The table holds calculated lattice parameter a, formation energy, band gap and density for 7 crystals of space group P4mm that contain oxygen. The method was rev-vdW-DF2, and the program was VASP.

```
crystal	a (Å)	formation energy (eV/atom)	band gap (eV)	density (g/cm³)
MgHfO3	3.97	-3.0750	2.0	6.10
ZnPb2O3	4.01	-1.1979	1.5	8.14
ZnGe2O3	3.73	-1.1593	0.9	4.79
Zn3CuGe2O6	3.87	-1.0644	0.0	5.01
LiSbO2	3.79	-1.6583	1.4	4.57
ZnSn2O3	3.87	-1.3298	1.2	5.54
CdCuSn2O4	3.90	-0.9977	0.0	6.06
```

Crystals with a larger band gap mostly have a lower formation energy. The trend has exceptions. One is ZnPb2O3. Its band gap is 1.5 eV, above the 1.4 eV of LiSbO2. But its formation energy, -1.1979 eV/atom, is higher than the -1.6583 eV/atom of LiSbO2. The series ZnGe2O3 0.9 eV, ZnSn2O3 1.2 eV, ZnPb2O3 1.5 eV changes one element down a group. The band gap increases at each step.